Using LAMMPS with rigid-ion Morse, the minimum optical phonon frequency, maximum zone-centre phonon frequency without LO shift and density were calculated for 11 crystals that contain tin, and the results are gathered in the table.

| crystal | min. optical phonon at Γ (cm⁻¹) | max. phonon at Γ, no LO shift (cm⁻¹) | density (g/cm³) |
|---|---|---|---|
| MgAl2SnO6 (R32) | -191.3 | 878.5 | 5.1 |
| SiGeSn2O8 (P3m1) | -186.3 | 1066.6 | 2.8 |
| Si2GeSnO8 (C2/m) | -185.6 | 968.4 | 5.5 |
| Ba3MgSn4O12 (Pmm2) | -129.3 | 845.6 | 6.6 |
| Si3SnO8 (Fmm2) | -55.5 | 1058.0 | 2.3 |
| SrCaSn2O6 (Amm2) | -30.0 | 780.8 | 5.8 |
| Si2GeSn3O12 (P2) | 46.7 | 990.0 | 4.1 |
| Zn2SiSnO6 (P2_1/c) | 68.4 | 860.0 | 6.4 |
| SnSiO4 (F-43m) | 76.6 | 1030.3 | 2.6 |
| Ti2Sn3O10 (Cmmm) | 88.7 | 872.9 | 6.0 |
| BaFe2SnO6 (R3) | 115.5 | 802.0 | 6.3 |

The density spans from 2.3 g/cm³ for Si3SnO8 up to 6.6 g/cm³ for Ba3MgSn4O12. Broadly, crystals with a higher maximum zone-centre phonon frequency without LO shift tend to have a lower density.

Zn2SiSnO6 does not fit this tendency: its maximum zone-centre phonon frequency without LO shift is higher than that of SrCaSn2O6 (860.0 cm⁻¹ against 780.8 cm⁻¹), yet its density is higher (6.4 g/cm³ against 5.8 g/cm³). Splitting the table helps here: the 6 crystals that contain silicon average 4.0 g/cm³ in density, the remaining ones 6.0 g/cm³.

In the phonon table, negative frequencies stand for imaginary ones, so any structure that shows them is not stable in the form listed.